For this part of the report, 9 crystals of space group R-3m that contain oxygen were calculated with SevenNet-0 in SevenNet 0.13.0, and their minimum optical phonon frequency and maximum zone-centre phonon frequency without LO shift are given in the table.

| crystal | min. optical phonon at Γ (cm⁻¹) | max. phonon at Γ, no LO shift (cm⁻¹) |
|---|---|---|
| ScZn2Al3O8 | 165 | 690.58 |
| Zr3GeO8 | -172 | 576.80 |
| HfVO4 | 116 | 606.02 |
| CoAgO2 | -39 | 471.47 |
| Mg3ZnSi2O8 | 132 | 803.67 |
| RbLuO2 | -72 | 537.59 |
| Zn2Al3InO8 | 124 | 665.56 |
| YCuO2 | 118 | 688.87 |
| In2TeO | -160 | 142.85 |

When the crystals were compared, those with a higher maximum zone-centre phonon frequency without LO shift mostly also had a higher minimum optical phonon frequency. An exception to this was Zr3GeO8: its maximum zone-centre phonon frequency without LO shift (576.80 cm⁻¹) was higher than that of CoAgO2 (471.47 cm⁻¹), but its minimum optical phonon frequency (-172 cm⁻¹) was lower than that of CoAgO2 (-39 cm⁻¹). In the table of phonon frequencies, a negative value stood for an imaginary frequency, which meant that the structure was not stable in this form. Whether each of these crystals can be made was not shown by these calculations, and a few of them exist only on paper.